### Survey of surface energy, ionisation energy and electron affinity in films that contain arsenic

For this screening we calculated the surface energy, ionisation energy and electron affinity of 10 films that contain arsenic using PBEsol as implemented in GPAW 26.7.0, and the results are collected in the table.

```
crystal	crystal structure	film	surface energy (J/m²)	ionisation energy (eV)	electron affinity (eV)
AlCdAsSe(11-20)	R3m	8.2 Å	0.51	5.63	4.0
CoAs2(010)	P2_1/c	11.6 Å	1.51	4.99	4.9
Al5AsP4(100)	Imm2	7.8 Å	0.94	5.70	4.4
In6Sb2AsP3(010)	Cm	6.5 Å	0.55	5.02	4.6
Al5InAs3P3(010)	Cm	6.0 Å	0.90	5.49	5.1
AlGa2SbAs2(11-20)	P3m1	6.2 Å	0.67	5.01	4.9
Ca2Si2As3Br3(010)	Cm	8.2 Å	0.12	5.38	4.3
Ga3SbAs2(100)	I-4m2	4.1 Å	0.52	4.90	3.9
Ga2InAs3(11-20)	P3m1	4.1 Å	0.50	5.23	3.7
In3AsPN(11-20)	P3m1	6.0 Å	0.57	4.96	4.5
```

Crystals with a higher surface energy mostly have a larger electron affinity as well, though the trend is not strict. Not every crystal fits, though. Al5AsP4(100) has a surface energy of 0.94 J/m² against 0.55 J/m² for In6Sb2AsP3(010), but its electron affinity, at 4.4 eV, is smaller than the 4.6 eV of In6Sb2AsP3(010).